### Table of maximum atomic spin moments: crystals of space group R-3m that contain oxygen

This table collects 10 crystals of space group R-3m that contain oxygen. Their maximum atomic spin moments were calculated with VASP at the r2SCAN level. We started from structures that had been relaxed with PBE+U. Mean atomic masses are taken from the formulas and are not part of the calculated output.

```
crystal     mean atomic mass (u)  max. spin moment of an atom (μB)
Ba3V2O8                     49.4                              0.00
SrTa2V2O11                  45.5                              0.00
KCo2O3                      34.2                              1.31
Cr4PbO8                     41.8                              2.81
Cr2In6PtO8                  65.6                              2.83
Li2Mn3CuO8                  26.4                              2.87
Cr3CdAg4O8                  51.7                              2.88
MnNi3Ag4O8                  49.4                              3.03
VFe2Co3O8                   33.4                              3.90
Na4Fe3BiO8                  37.3                              4.08
```

Knowing the maximum atomic spin moment of a crystal here tells you little about its mean atomic mass. Averaged over the 3 crystals that contain vanadium, the maximum atomic spin moment is 1.30 μB. For the remaining crystals it is 2.83 μB.